**Progress table: bulk modulus, transverse speed of sound, Poisson's ratio and density of crystals that contain mercury**

The table below lists the bulk modulus, transverse speed of sound, Poisson's ratio and density I have calculated so far for 10 crystals that contain mercury, using r2SCAN in the unnamed code.

| crystal | bulk modulus (GPa) | transverse speed of sound (km/s) | Poisson's ratio | density (g/cm³) |
|---|---|---|---|---|
| Mg2HgSeS2 (Cm) | 55.6 | 2.02 | 0.355 | 4.4 |
| ZnHg3Se4 (Cm) | 51.1 | 1.46 | 0.361 | 7.4 |
| Ag2HgSnTe3S (Cc) | 42.7 | 1.43 | 0.363 | 6.3 |
| HgReO3 (cubic perovskite) | 238.8 | 2.54 | 0.353 | 12.0 |
| ZnHg3Se4 (P-43m) | 53.3 | 1.48 | 0.362 | 7.4 |
| Ac2ZnHg (Heusler) | 46.8 | 1.55 | 0.291 | 9.5 |
| Cu2HgSiSe4 (I-42m) | 66.7 | 2.04 | 0.329 | 6.2 |
| Ag2HgSiTe4 (I-42m) | 44.4 | 1.52 | 0.353 | 6.3 |
| Hg2SeS (Cm) | 52.8 | 1.33 | 0.382 | 7.7 |
| HgS (zinc blende) | 58.5 | 1.39 | 0.387 | 7.4 |

HgS comes out with the highest Poisson's ratio in the table, 0.387, while the lowest Poisson's ratio, 0.291, belongs to Ac2ZnHg. Broadly, a crystal with a higher Poisson's ratio has a lower transverse speed of sound in these results. I note an exception in HgReO3 compared with Ac2ZnHg: its Poisson's ratio is higher (0.353 versus 0.291), while its transverse speed of sound is higher (2.54 km/s versus 1.55 km/s).